**Films with (100) faces that contain silicon: calculated mean nearest-neighbour distance and work function**

We calculated the mean nearest-neighbour distance and work function of 13 films with (100) faces that contain silicon with optB88-vdW in CP2K 2026.2, and the table collects the results.

| crystal | crystal structure | film | mean nearest-neighbour distance (Å) | work function (eV) |
|---|---|---|---|---|
| PtIrSi2(100) | – | 7 Å, Ir at the surface | 2.37 | 5.116 |
| NiPt2IrSi4(100) | – | 7 Å, Ni at the surface | 2.34 | 5.012 |
| Pt2IrRuSi4(100) | – | 7 Å, Ru at the surface | 2.37 | 4.970 |
| Ni5Pd5Pt2Si5Ge3(100) | – | 8 Å, Pt at the surface | 2.35 | 4.949 |
| CoPt2IrSi4(100) | – | 7 Å, Co at the surface | 2.31 | 4.907 |
| PdSi(100) | Pnma | 11.1 Å | 2.44 | 4.878 |
| NiPdSiGe(100) | – | 8 Å, Ge at the surface | 2.37 | 4.557 |
| Zr2Ni5Pd5Si5Ge3(100) | – | 8 Å, Zr at the surface | 2.40 | 4.053 |
| Hf3TiSi4(100) | – | 14 Å, Ti at the surface | 2.55 | 3.377 |
| HfSi(100) | – | 14 Å, Hf at the surface | 2.56 | 3.193 |
| SrSi2(100) | I4_1/amd | 4.4 Å | 2.57 | 3.147 |
| ZrSi(100) | Pnma | 10.4 Å | 2.59 | 3.064 |
| ZrHf3Si4(100) | – | 14 Å, Zr at the surface | 2.56 | 3.014 |

Of all entries, PtIrSi2(100) has the largest work function (5.116 eV) and ZrHf3Si4(100) has the smallest (3.014 eV). Crystals with a larger mean nearest-neighbour distance mostly have a smaller work function. PtIrSi2(100) and CoPt2IrSi4(100) go against this tendency: PtIrSi2(100) has the larger mean nearest-neighbour distance (2.37 Å against 2.31 Å), yet its work function, 5.116 eV, is larger than that of CoPt2IrSi4(100), 4.907 eV. Of the crystals listed, 5 contain platinum. Their mean work function is 4.991 eV, compared with 3.660 eV for the others.